Point defects in crystals that contain iron and their outward shift of the neighbours, maximum atomic spin moment, maximum shift of a host atom and density of states near the Fermi level

Calculations with PBE in the unnamed plane-wave code provide the outward shift of the neighbours, maximum atomic spin moment, maximum shift of a host atom and density of states near the Fermi level of 8 point defects in crystals that contain iron, which are given in the table below.

```
crystal     crystal structure                                                            defect  mean outward shift of neighbours (Å)  max. spin moment of an atom (μB)  max. shift of a host atom (Å)  DOS within 0.4 eV of the Fermi level (states/eV per atom)
MnIn2FeO6               P-6m2                                      In vacancy, cell of 29 atoms                                   0.3                              2.85                           0.38                                                        0.2
FeNiB2                 Pmn2_1          B vacancy (next to 2 B, 3 Fe and 4 Ni), cell of 31 atoms                                   0.0                              1.14                           0.06                                                        0.5
FeSb3                    Im-3                                      Sb vacancy, cell of 31 atoms                                   0.1                              1.52                           0.34                                                        0.7
La2FeCoSi2              P-4m2                               Fe-on-Si antisite, cell of 24 atoms                                   0.0                              2.36                           0.04                                                        0.8
Fe3CoB2                  Fmm2  Co-on-Fe antisite (next to 4 B, 4 Co and 7 Fe), cell of 36 atoms                                   0.0                              2.00                           0.01                                                        0.8
Fe3CoNi8                 Cmmm                        Ni vacancy (site 2 of 3), cell of 23 atoms                                   0.0                              2.93                           0.08                                                        0.8
FePt                     R-3m                                      Fe vacancy, cell of 31 atoms                                   0.0                              2.98                           0.03                                                        1.0
FePd                     R-3m                                      Pd vacancy, cell of 31 atoms                                  −0.1                              2.98                           0.06                                                        1.0
```

In general, a higher density of states near the Fermi level goes together with a larger maximum atomic spin moment. An exception is the Sb vacancy in FeSb3. Its density of states near the Fermi level of 0.7 states/eV per atom exceeds the 0.2 states/eV per atom of the In vacancy in MnIn2FeO6, but its maximum atomic spin moment, 1.52 μB, is smaller than that of the In vacancy in MnIn2FeO6, 2.85 μB.